**Exercise: lattice parameter c, density and volume per atom for a set of crystals with the wurtzite structure**

The lattice parameter c, density and volume per atom of 8 crystals with the wurtzite structure appear in the table that follows. They come from calculations with RPBE, carried out in VASP 6.6.1. We should add that the mean atomic mass comes from the formula of each crystal rather than from the calculations.

| crystal | c (Å) | density (g/cm³) | volume per atom (Å³) | mean atomic mass (u) |
|---|---|---|---|---|
| MgO | 5.182 | 2.7 | 12.50 | 20 |
| BeO | 4.441 | 2.9 | 7.19 | 13 |
| SiC | 5.096 | 3.1 | 10.64 | 20 |
| GaAs | 6.741 | 4.9 | 24.45 | 72 |
| GaSb | 7.299 | 5.1 | 31.03 | 96 |
| InSb | 7.792 | 5.2 | 37.88 | 118 |
| GaN | 5.283 | 5.8 | 12.03 | 42 |
| NbN | 6.033 | 6.6 | 13.41 | 53 |

As a general tendency, where the mean atomic mass is higher, the lattice parameter c is larger too. Of all the crystals listed, InSb has the largest lattice parameter c (7.792 Å) and BeO the smallest (4.441 Å).